Computed outward shift of the neighbours, maximum shift of a host atom and defect formation energy for point defects in crystals that contain scandium

Calculations with PBEsol in the unnamed plane-wave code give the outward shift of the neighbours, maximum shift of a host atom and defect formation energy of 16 point defects in crystals that contain scandium, collected in the table.

| crystal | crystal structure | defect | mean outward shift of neighbours (Å) | max. shift of a host atom (Å) | defect formation energy (eV) |
|---|---|---|---|---|---|
| ScInCdO4 | R3m | Sc-on-Cd antisite, cell of 49 atoms | -0.2 | 0.24 | -5.46 |
| Sc7Cl10 | C2/m | Sc vacancy (site 3 of 4), cell of 50 atoms | -0.2 | 0.66 | -2.77 |
| Sc3AlCu2 | P4/mmm | Al-on-Cu antisite, cell of 24 atoms | 0.1 | 0.22 | -0.24 |
| Sc2Al3Pd3 | P-4m2 | Al-on-Sc antisite (next to 4 Al and 8 Pd), cell of 32 atoms | -0.1 | 0.09 | 0.25 |
| ScZrTaO6 | P4_2nm | Zr-on-Ta antisite, cell of 36 atoms | 0.1 | 0.11 | 1.14 |
| ScAl2 | cubic Laves | Al vacancy, cell of 23 atoms | -0.1 | 0.11 | 1.23 |
| ScInN2 | P3m1 | N vacancy (next to 3 In and 1 Sc), −2% biaxial strain in the (0001) plane, cell of 35 atoms | -0.1 | 0.13 | 1.86 |
| ScNiSb | half-Heusler | Sb-on-Sc antisite, cell of 48 atoms | 0.0 | 0.07 | 3.22 |
| Sc4Ir7Si6 | Im-3m | Si vacancy, cell of 33 atoms | 0.0 | 0.17 | 3.86 |
| Sc2GeTe3Se | Imm2 | Sc vacancy (next to 2 Se and 4 Te), cell of 34 atoms | 0.1 | 0.55 | 4.17 |
| ScV2AgO7 | C2 | O vacancy (site 1 of 4), cell of 32 atoms | 0.0 | 1.35 | 4.33 |
| Sc3Zn2InO8 | Cm | Zn vacancy (site 1 of 2), cell of 27 atoms | 0.2 | 0.30 | 5.85 |
| ScAlN2 | P4/mmm | Al vacancy, cell of 31 atoms | 0.2 | 0.23 | 6.45 |
| LuSc2F9 | Cmmm | F vacancy (site 3 of 4), cell of 23 atoms | 0.0 | 0.33 | 6.52 |
| ScC | rock salt | Sc vacancy, cell of 53 atoms | 0.1 | 0.14 | 7.89 |
| Y3Sc4N7 | C2/m | Y vacancy (site 2 of 2), cell of 41 atoms | 0.2 | 0.18 | 8.56 |

The maximum shift of a host atom spans from 0.07 Å for the Sb-on-Sc antisite in ScNiSb to 1.35 Å for the O vacancy in ScV2AgO7. Across these crystals, the defect formation energy does not follow the maximum shift of a host atom in any evident way. All defects are neutral, and their energies refer to atoms exchanged with the pure elements.